# Change in volume per atom, gap between filled and empty levels and maximum atomic spin moment across a set of bismuth-doped crystals

For 16 bismuth-doped crystals I calculated the change in volume per atom, gap between filled and empty levels and maximum atomic spin moment with PBEsol, using VASP. The results are in the table.

| crystal | crystal structure | defect | change in volume (%) | gap between filled and empty levels (eV) | max. spin moment of an atom (μB) |
|---|---|---|---|---|---|
| SiGeO4 | C222_1 | Bi-doped, cell of 24 atoms | 7.516 | 0.4 | 0.23 |
| La2MgGeO6 | R-3 | Bi-doped, cell of 70 atoms | 2.966 | 0.3 | 0.22 |
| RbSn2P3O12 | R-3 | Bi-doped, cell of 36 atoms | 2.511 | 0.2 | 0.17 |
| SiGe2SnO8 | C2 | Bi-doped, cell of 24 atoms | 6.068 | 0.2 | 0.24 |
| SnS2 | I-42d | Bi-doped, cell of 30 atoms | 1.118 | 0.2 | 0.13 |
| ZrTiO4 | I-4m2 | Bi-doped, cell of 30 atoms | 4.499 | 0.1 | 0.18 |
| Al2CdSe4 | I-4 | Bi-doped, cell of 35 atoms | 2.696 | 0.1 | 0.27 |
| MgTiB2O6 | R-3 | Bi-doped, cell of 40 atoms | 4.399 | 0.1 | 0.19 |
| ZnCdSn2O6 | R3 | Bi-doped, cell of 40 atoms | 1.284 | 0.0 | 0.14 |
| Sr2ZnN2 | I4/mmm | Bi-doped, cell of 25 atoms | -0.991 | 0.0 | 0.20 |
| ZnHgSiSe4 | I-4 | Bi-doped, cell of 35 atoms | 2.578 | 0.0 | 0.12 |
| K2Se | I4/mmm | Bi-doped, +1.5% biaxial strain in the (001) plane, cell of 24 atoms | 2.140 | 0.0 | 0.34 |
| TiZnO3 | R3c | Bi-doped, cell of 40 atoms | 3.370 | 0.0 | 0.16 |
| WPbO4 | P2_13 | Bi-doped, cell of 24 atoms | -4.874 | 0.0 | 0.19 |
| Cd2SeS | P3m1 | Bi-doped, cell of 36 atoms | 1.427 | 0.0 | 0.25 |
| HfSiGeSnO8 | Imm2 | Bi-doped, cell of 48 atoms | 1.685 | 0.0 | 0.18 |

The smallest maximum atomic spin moment belonged to Bi-doped ZnHgSiSe4 (0.12 μB) and the largest maximum atomic spin moment to Bi-doped K2Se (0.34 μB). Plotting the maximum atomic spin moment against the change in volume per atom for these crystals gave no clear pattern. Taking only the 4 crystals that contain zinc, I got a mean maximum atomic spin moment of 0.15 μB. The others gave a mean of 0.22 μB.